Table lists 14 crystals of three elements with volumes per atom, calculated with PBE in the unnamed plane-wave code. Mean atomic mass: taken from the formula, not computed.

| crystal | structure | mean atomic mass (u) | volume per atom (Å³) |
|---|---|---|---|
| TaAl2O4 | P4/mmm | 43 | 10.8 |
| LuY2N3 | P-3m1 | 66 | 14.3 |
| ZrTi3Si8 | C222 | 38 | 14.8 |
| WMo3Ge8 | Cmmm | 88 | 15.4 |
| Au6Ru3Os7 | P1 | 176 | 15.5 |
| Ag5Au2Pt3 | P1 | 152 | 17.0 |
| NaBe5H | P6/mmm | 10 | 21.0 |
| MgHf2O | P6/mmm | 99 | 21.4 |
| Al3Si2I | R-3m | 44 | 22.4 |
| PbTeS4 | Amm2 | 77 | 26.3 |
| Ca2ScC | P4_2/mmc | 34 | 31.9 |
| La2Zr2O | P4/mmm | 95 | 33.8 |
| Li2Si4P | P6/mmm | 22 | 34.2 |
| Hf3SnTe8 | P-3m1 | 140 | 35.1 |

Mean atomic mass versus volume per atom: no discernible pattern. Of all entries, Hf3SnTe8 has the largest volume per atom and TaAl2O4 the smallest (35.1 Å³ and 10.8 Å³).